**Crystals of three elements: density of states near the Fermi level and Fermi velocity**

This page collects the calculated density of states near the Fermi level and Fermi velocity of 6 crystals of three elements, obtained with PBEsol in PySCF. Before these calculations, the crystal structures had been relaxed with LDA. Mean atomic mass is fixed by the formula and is not a result of the calculations.

| crystal | DOS within 0.2 eV of the Fermi level (states/eV per atom) | mean Fermi velocity (×10⁵ m/s) | mean atomic mass (u) |
|---|---|---|---|
| ZnCuO2 (P3m1) | 0.6 | 2.4 | 40.23 |
| CuHgO2 (P3m1) | 0.7 | 2.1 | 74.03 |
| SiGeSn2 (R3m) | 0.2 | 4.7 | 84.53 |
| DyNiSb (half-Heusler) | 2.5 | 0.4 | 114.32 |
| ErNiSb (half-Heusler) | 5.6 | 0.3 | 115.90 |
| SiGePb2 (R3m) | 0.5 | 8.7 | 128.78 |

At 5.6 states/eV per atom, the density of states near the Fermi level of ErNiSb is the highest in the table. At 0.2 states/eV per atom, that of SiGeSn2 is the lowest. Crystals with a higher density of states near the Fermi level mostly have a lower Fermi velocity. SiGePb2 goes against this: its density of states near the Fermi level is higher than that of SiGeSn2 (0.5 states/eV per atom against 0.2 states/eV per atom), yet its Fermi velocity is higher (8.7 ×10⁵ m/s against 4.7 ×10⁵ m/s).